Calculated density of states near the Fermi level, mean nearest-neighbour distance and formation energy for a set of crystals of space group P2/m that contain silicon

Listed below are 7 crystals of space group P2/m that contain silicon together with their density of states near the Fermi level, mean nearest-neighbour distance and formation energy. These quantities were computed with PBE, and the calculations were run in the unnamed plane-wave code.

| crystal | DOS within 0.2 eV of the Fermi level (states/eV per atom) | mean nearest-neighbour distance (Å) | formation energy (eV/atom) |
|---|---|---|---|
| TiTaNi2Si4 | 0.5 | 2.440 | -0.42 |
| TiNi2WSi4 | 0.5 | 2.415 | -0.34 |
| TiNi2MoSi4 | 0.5 | 2.415 | -0.40 |
| TiTaRu2Si4 | 0.5 | 2.500 | -0.51 |
| Ti2SiGe | 0.6 | 2.622 | -0.49 |
| TiNbNi2Si4 | 0.5 | 2.443 | -0.45 |
| TiTaPt2Si4 | 0.4 | 2.538 | -0.52 |

The values of the formation energy span the interval between -0.52 eV/atom, found for TiTaPt2Si4, and -0.34 eV/atom, found for TiNi2WSi4. As a rule, though with some deviations, the crystals whose mean nearest-neighbour distance is larger are those whose formation energy is lower. One deviation concerns Ti2SiGe and TiTaRu2Si4. The mean nearest-neighbour distance is larger for Ti2SiGe, at 2.622 Å against 2.500 Å, but the formation energy of Ti2SiGe, -0.49 eV/atom, is higher than that of TiTaRu2Si4, -0.51 eV/atom.